**Electron affinity, ionisation energy, minimum direct gap and mean nearest-neighbour distance of films that contain carbon**

For 9 films that contain carbon, the table gives the electron affinity, ionisation energy, minimum direct gap and mean nearest-neighbour distance as obtained from r2SCAN calculations carried out with VASP.

```
crystal         crystal structure    film  electron affinity (eV)  ionisation energy (eV)  minimum direct gap (eV)  mean nearest-neighbour distance (Å)
CsCSN(100)                   Pnma   4.1 Å                    1.13                   6.077                     4.95                                 1.77
NaCNO(11-20)                  R3m   8.6 Å                    1.26                   6.376                     5.14                                 1.49
MgAl2C2(10-11)              P-3m1   7.9 Å                    1.91                   3.645                     1.94                                 2.07
Al2CO(11-20)                P-6m2   6.9 Å                    2.66                   5.374                     2.96                                 1.92
SrC2(110)                  I4/mmm  11.6 Å                    2.79                   4.841                     2.40                                 1.76
CO2(100)                 P4_12_12   4.0 Å                    3.04                   8.387                     5.37                                 1.24
LiBC(11-20)              P6_3/mmc   5.5 Å                    3.15                   4.252                     1.10                                 1.70
HfSiC2(11-20)                 R3m   4.9 Å                    3.55                   3.768                     0.22                                 1.92
TiSi3C4(11-20)               P3m1   6.3 Å                    3.71                   5.043                     1.34                                 1.83
```

Crystals with a higher ionisation energy tend to have a smaller mean nearest-neighbour distance, although the trend is not without exceptions. Al2CO(11-20) and LiBC(11-20) show that the rule can fail. The ionisation energy is higher for Al2CO(11-20) (5.374 eV) than for LiBC(11-20) (4.252 eV), whereas the mean nearest-neighbour distance is larger for Al2CO(11-20) (1.92 Å) than for LiBC(11-20) (1.70 Å). The largest mean nearest-neighbour distance in the table belongs to MgAl2C2(10-11) (2.07 Å), the smallest to CO2(100) (1.24 Å).